This table contains calculated work function and surface energy for 7 films with (101) faces that contain nickel. Method: PBE. Program: VASP.

```
crystal        crystal structure    film  work function (eV)  surface energy (J/m²)
Ni2B(101)                 I4/mcm   8.1 Å               4.832                   2.23
Zn2AlNi3(101)             P4/mmm   8.0 Å               4.229                   1.77
NiMo(101)                 P4/nmm  10.9 Å               4.829                   2.55
KNi2S2(101)               I4/mmm  11.0 Å               4.223                   0.32
NiRu(101)                 P4/mmm   8.5 Å               5.126                   2.02
Co2NiSi6(101)             I4/mmm   3.7 Å               4.800                   1.53
BaNi2P2(101)              I4/mmm  11.3 Å               4.149                   0.73
```

The work function is largest for NiRu(101) (5.126 eV) and smallest for BaNi2P2(101) (4.149 eV). A larger work function mostly goes with a higher surface energy in this set. An exception is NiRu(101): its work function is larger than that of NiMo(101) (5.126 eV against 4.829 eV), but its surface energy is lower (2.02 J/m² against 2.55 J/m²).